## How crystals of space group I4/mmm that contain nitrogen compare in density and volume per atom

For 15 crystals of space group I4/mmm that contain nitrogen, we calculated the density and volume per atom with PET-OMat-S, using UPET, and gathered the results in the table. Unlike the other properties, the mean atomic mass needs no calculation beyond simple arithmetic, since it comes straight from the formula.

| crystal | mean atomic mass (u) | density (g/cm³) | volume per atom (Å³) |
|---|---|---|---|
| W4N3 | 111 | 16.5 | 11.2 |
| Hf5CN4 | 96 | 13.5 | 11.8 |
| Hf3CN2 | 96 | 13.3 | 12.0 |
| Mo4N3 | 61 | 9.2 | 11.0 |
| MgHf4ZnI2N6 | 82 | 8.9 | 15.2 |
| ZrMo2CN2 | 54 | 8.1 | 11.0 |
| YIn4N5 | 62 | 7.6 | 13.5 |
| Cr4N3 | 36 | 6.5 | 9.2 |
| Ti2Nb2C3N | 41 | 6.4 | 10.8 |
| Sc3Ga2N5 | 34 | 5.2 | 11.0 |
| Ti3CN2 | 31 | 5.2 | 9.8 |
| LiAg2BN2 | 44 | 5.1 | 14.2 |
| Sc3Al2N5 | 26 | 4.1 | 10.5 |
| Ca2NiN2 | 33 | 3.6 | 15.5 |
| Ca2BeN2 | 23 | 2.6 | 14.7 |

In this set, the mean atomic mass does not follow the volume per atom in any obvious way. The volume per atom barely differs between W4N3 (11.2 Å³) and Mo4N3 (11.0 Å³), but the mean atomic mass clearly does, at 111 u and 61 u.

Ca2NiN2 has the largest volume per atom in the table, at 15.5 Å³, and Cr4N3 the smallest, at 9.2 Å³. Swap one element for the next one down its group, and the volume per atom goes up every time: Cr4N3 9.2 Å³, Mo4N3 11.0 Å³, W4N3 11.2 Å³.